Mean nearest-neighbour distance, maximum zone-centre phonon frequency without LO shift and lattice thermal conductivity at 300 K for a set of crystals of space group C2/c

For this exercise I calculated the mean nearest-neighbour distance, maximum zone-centre phonon frequency without LO shift and lattice thermal conductivity at 300 K of 6 crystals of space group C2/c with PBEsol, running the unnamed code, and collected the results in the table below. The mean atomic mass in the table is not a result of the calculations. It follows from the formula alone.

\begin{tabular}{lrrrr}
\hline
crystal & mean nearest-neighbour distance (Å) & max. phonon at Γ, no LO shift (cm⁻¹) & lattice thermal conductivity at 300 K (W/(m K)) & mean atomic mass (u) \\
\hline
LuTaO4 & 1.955 & 808.23 & 5.47 & 70 \\
ScTaO4 & 1.940 & 804.48 & 3.75 & 48 \\
LaTaO4 & 1.985 & 784.43 & 4.55 & 64 \\
AsO2 & 1.848 & 777.54 & 7.51 & 36 \\
SbO2 & 2.006 & 756.40 & 8.50 & 51 \\
Sc2InN3 & 2.219 & 602.10 & 10.36 & 41 \\
\hline
\end{tabular}

The lattice thermal conductivity at 300 K ranges from 3.75 W/(m K) for ScTaO4 up to 10.36 W/(m K) for Sc2InN3. As a rule, where the lattice thermal conductivity at 300 K is higher, the maximum zone-centre phonon frequency without LO shift is lower.

Compare LuTaO4 with ScTaO4: with lattice thermal conductivity at 300 K values of 5.47 W/(m K) and 3.75 W/(m K), the lattice thermal conductivity at 300 K of LuTaO4 is higher. Its maximum zone-centre phonon frequency without LO shift, however, is higher, at 808.23 cm⁻¹ against 804.48 cm⁻¹. A mean lattice thermal conductivity at 300 K of 4.59 W/(m K) holds for the 3 crystals that contain tantalum, and one of 8.79 W/(m K) for all others.